**Elastic constant C33 and transverse speed of sound: crystals that contain scandium**

We calculated the elastic constant C33 and transverse speed of sound of 14 crystals that contain scandium with MACE-MPA-0, using MACE 0.3.16. The table collects the results.

| crystal | C33 (GPa) | transverse speed of sound (km/s) |
|---|---|---|
| YSc4N5 (I4/m) | 352.90 | 5.658 |
| YSc3AlN5 (R3m) | 418.98 | 5.339 |
| YScAl2O6 (P4/mmm) | 382.21 | 4.941 |
| ScAl2GaN4 (P-42m) | 260.91 | 4.630 |
| Sc2AlGa2N5 (R-3m) | 457.54 | 4.609 |
| ScZn2Al3O8 (R-3m) | 370.01 | 4.429 |
| ScAl2BiO6 (P4/mmm) | 327.03 | 4.013 |
| La2ScTiO6 (P4/mmm) | 326.50 | 3.788 |
| YScGa2O6 (R3) | 231.75 | 3.554 |
| Sc2AlGaN4 (I-4) | 178.85 | 3.518 |
| ScFeBi2O6 (R-3) | 129.30 | 2.626 |
| CsScPBr (R3m) | 63.18 | 1.982 |
| ScGaInSb3 (I4mm) | 86.43 | 1.922 |
| Sc2GaInSe6 (P-6m2) | 69.56 | 1.646 |

- Crystals with a higher elastic constant C33 mostly have a higher transverse speed of sound too.
- YSc4N5 and Sc2AlGa2N5 are one counterexample. The elastic constant C33 of Sc2AlGa2N5 (457.54 GPa) is higher than that of YSc4N5 (352.90 GPa), but the transverse speed of sound of Sc2AlGa2N5 (4.609 km/s) is lower than that of YSc4N5 (5.658 km/s).
- The transverse speed of sound ranges from 1.646 km/s for Sc2GaInSe6 up to 5.658 km/s for YSc4N5.
- The 4 crystals that contain yttrium have a mean transverse speed of sound of 4.873 km/s. The others average 3.316 km/s.